Crystals that contain aluminium: Drude plasma energy, Fermi velocity and product of resistivity and mean free path

The rows hold 13 crystals that contain aluminium. Their Drude plasma energy, Fermi velocity and product of resistivity and mean free path are calculated values, obtained with PBEsol in the unnamed plane-wave code. The mean atomic masses need no calculation. The formulas fix them.

| crystal | Drude plasma energy (eV) | mean atomic mass (u) | mean Fermi velocity (×10⁵ m/s) | resistivity × mean free path (×10⁻¹⁶ Ω m²) |
|---|---|---|---|---|
| TiAl (CsCl type) | 4.33 | 37.4 | 2.723 | 8.3 |
| TiAl (P4/nmm) | 4.47 | 37.4 | 3.231 | 10.3 |
| YAl3 (Cu3Au type) | 5.81 | 42.5 | 7.886 | 14.0 |
| AlCu (CsCl type) | 7.54 | 45.3 | 8.936 | 9.1 |
| AlCu3 (P-6m2) | 6.64 | 54.4 | 8.515 | 10.7 |
| AlRu (CsCl type) | 7.90 | 64.0 | 5.671 | 5.5 |
| LaAlSi (P-6m2) | 1.85 | 64.7 | 4.125 | 64.8 |
| AlRh (P3m1) | 5.94 | 64.9 | 4.730 | 7.8 |
| AlAg (I4_1/amd) | 8.01 | 67.4 | 10.050 | 8.5 |
| TiAlAgRu (I-4m2) | 4.29 | 70.9 | 3.440 | 11.5 |
| Al2CoIr (Heusler) | 4.30 | 76.3 | 3.474 | 16.3 |
| TaAl2Ru (I-4m2) | 4.20 | 84.0 | 4.369 | 13.8 |
| Hf2AlCu (Heusler) | 2.54 | 111.9 | 2.927 | 28.9 |

Drude plasma energy and Fermi velocity go together, as a rule. A higher Drude plasma energy mostly comes with a higher Fermi velocity. Compare TiAl (CsCl type) with LaAlSi. The Drude plasma energy is 4.33 eV for TiAl (CsCl type) and 1.85 eV for LaAlSi. The Fermi velocity is 2.723 ×10⁵ m/s and 4.125 ×10⁵ m/s. So TiAl (CsCl type) has the higher Drude plasma energy and yet the lower Fermi velocity. Compare also TiAl (P4/nmm) and TaAl2Ru. TiAl (P4/nmm) has the higher Drude plasma energy: 4.47 eV, while TaAl2Ru has 4.20 eV. Its Fermi velocity is nevertheless lower: 3.231 ×10⁵ m/s, while TaAl2Ru has 4.369 ×10⁵ m/s. The crystals that contain titanium, 3 of them, have a mean Fermi velocity of 3.131 ×10⁵ m/s. For those that do not, it is 6.068 ×10⁵ m/s. AlAg has the highest Fermi velocity in the table, 10.050 ×10⁵ m/s. TiAl (CsCl type) has the lowest Fermi velocity, 2.723 ×10⁵ m/s.